The longitudinal speed of sound and mean nearest-neighbour distance given here for 9 crystals that contain tin are results of PET-OMAD-S calculations run in UPET. The mean atomic mass is not a result of the calculations but follows from the formula.

```
crystal      structure  mean atomic mass (u)  longitudinal speed of sound (km/s)  mean nearest-neighbour distance (Å)
ZrTi3Ni4Sn4      P-43m                    79                                5.40                                2.553
Ca2ZrSnS6       P2_1/c                    48                                5.36                                2.582
Ge9Sn4C3          P3m1                    73                                4.58                                2.239
ZnSnSbP             Cc                    84                                4.15                                2.466
Sn9C                Cm                   108                                3.45                                2.579
Na2ZnSnSe3S         Cm                    62                                3.36                                2.545
MgSn2PbTe4        Imma                   122                                3.31                                3.080
InAg3Au3Sn        P3m1                   144                                3.14                                2.906
K2GeSnSb2         P3m1                    86                                3.12                                3.036
```

ZrTi3Ni4Sn4 has the highest longitudinal speed of sound in the set, 5.40 km/s, while K2GeSnSb2 has the lowest longitudinal speed of sound, 3.12 km/s. In general, the mean atomic mass is lower where the longitudinal speed of sound is higher. ZrTi3Ni4Sn4 and Na2ZnSnSe3S are one exception to this tendency: ZrTi3Ni4Sn4 has the higher longitudinal speed of sound (5.40 km/s against 3.36 km/s), yet its mean atomic mass is higher (79 u against 62 u).